### Calculated mean nearest-neighbour distance and density of crystals of space group P31m

The table lists the calculated mean nearest-neighbour distance and density of 10 crystals of space group P31m, obtained with PBEsol in Quantum ESPRESSO. The mean atomic mass follows directly from the composition and is not a result of the calculations.

```
crystal       mean atomic mass (u)  mean nearest-neighbour distance (Å)  density (g/cm³)
Sc6AsN5                         35                                2.120             3.72
AlGa5P6                         47                                2.353             3.86
Al2InSi3C3N3                    28                                1.865             4.14
Al3Ga3As2PN3                    43                                2.051             4.41
Sc2AlGa3N6                      34                                1.943             4.69
AlGa5As6                        69                                2.450             5.02
AlGa5Sb6                        92                                2.642             5.36
AlGa5N6                         38                                1.923             5.66
Cu6I3Br2F                       78                                2.334             5.80
CdHg5S6                        109                                2.538             7.13
```

In most cases the mean atomic mass is higher where the mean nearest-neighbour distance is larger. Although the mean nearest-neighbour distance of Sc6AsN5 is larger than that of Al3Ga3As2PN3 (2.120 Å against 2.051 Å), its mean atomic mass is lower (35 u against 43 u). Al2InSi3C3N3 has the smallest mean nearest-neighbour distance (1.865 Å), and AlGa5Sb6 the largest (2.642 Å).